The following table gives the maximum zone-centre phonon frequency without LO shift, density, longitudinal speed of sound and Debye temperature of 11 crystals that contain titanium. Every value in it was calculated with PET-OMat-S in UPET 0.3.1.

| crystal | structure | max. phonon at Γ, no LO shift (cm⁻¹) | density (g/cm³) | longitudinal speed of sound (km/s) | elastic Debye temperature (K) |
|---|---|---|---|---|---|
| TiCdCu2Te4 | I-42m | 274.46 | 5.605 | 3.36 | 160 |
| TiWGe | P-62m | 302.25 | 10.579 | 5.15 | 345 |
| Ti2MnFe | P4/mmm | 335.22 | 6.559 | 6.44 | 475 |
| Ti5Al10Co | P4mm | 371.65 | 3.813 | 7.36 | 575 |
| ZrTiSi2 | Pmmm | 372.32 | 4.918 | 5.71 | 347 |
| Ti3Co2Pt2Si | Pm | 372.37 | 9.876 | 4.91 | 299 |
| Ti3MoSi4 | Pmm2 | 423.92 | 4.911 | 6.90 | 484 |
| TiIn3O6 | R3 | 505.35 | 6.311 | 5.72 | 417 |
| ZrTiN | Pmn2_1 | 537.43 | 5.910 | 7.36 | 578 |
| TiMoN2 | P312 | 571.54 | 7.197 | 8.67 | 773 |
| Ti3Ta5C4 | P3m1 | 652.68 | 11.230 | 4.55 | 209 |

Where the longitudinal speed of sound is higher, the Debye temperature is mostly higher as well. If we sort the table by Debye temperature, TiCdCu2Te4 comes at one end with 160 K and TiMoN2 at the other with 773 K.